Below are 8 crystals that contain calcium with their transverse speed of sound and band gap. All values were calculated with PBE using VASP 6.6.1.

<table>
<tr><th>crystal</th><th>transverse speed of sound (km/s)</th><th>band gap (eV)</th></tr>
<tr><td>CaTa2O6 (Fm-3m)</td><td>4.0</td><td>2.099</td></tr>
<tr><td>CaNbO3 (cubic perovskite)</td><td>3.7</td><td>0.000</td></tr>
<tr><td>CaPt2 (cubic Laves)</td><td>2.2</td><td>0.000</td></tr>
<tr><td>CaGe2 (I4/mmm)</td><td>1.9</td><td>0.000</td></tr>
<tr><td>SrCaHf2O6 (Cmmm)</td><td>3.7</td><td>3.665</td></tr>
<tr><td>Ca6BiPCl6 (P4/mmm)</td><td>2.8</td><td>1.696</td></tr>
<tr><td>CaAl2 (cubic Laves)</td><td>4.2</td><td>0.000</td></tr>
<tr><td>Ca3SbAs (Pmm2)</td><td>1.9</td><td>0.754</td></tr>
</table>

For the 3 crystals that contain oxygen, the mean band gap is 1.921 eV, against 0.490 eV for the others. In this table, transverse speed of sound and band gap show no clear relation.